# Crystals that contain silicon compared by effective electron mass and effective hole mass

For 6 crystals that contain silicon, the table gives effective electron mass and effective hole mass. Everything in it was computed with PBEsol in GPAW. The structures themselves come from an earlier relaxation with LDA, not with the method used here. Mean atomic mass is just worked out from the formula, so it isn't a computed result like the other columns.

```
crystal    structure  mean atomic mass (u)  electron mass (mₑ)  hole mass (mₑ)
HfSi4GeN8        R3m                    34                 0.4             0.7
SnSiO3          Amm2                    39                 0.5             1.1
HfSiC2          P3m1                    58                 0.3             0.8
ScInSi2O7         C2                    30                 0.5             2.2
SiGeSn2O8       Immm                    39                 0.2             1.3
Si2N2O        Cmc2_1                    20                 0.6             2.0
```

There is a general tendency for the mean atomic mass to be lower where the effective electron mass is larger, with some exceptions. It doesn't hold for SnSiO3 and HfSi4GeN8. With 0.5 mₑ against 0.4 mₑ, SnSiO3 has the larger effective electron mass of the two, yet its mean atomic mass (39 u) is higher than that of HfSi4GeN8 (34 u). At the top end for effective electron mass is Si2N2O with 0.6 mₑ. At the bottom is SiGeSn2O8 with 0.2 mₑ.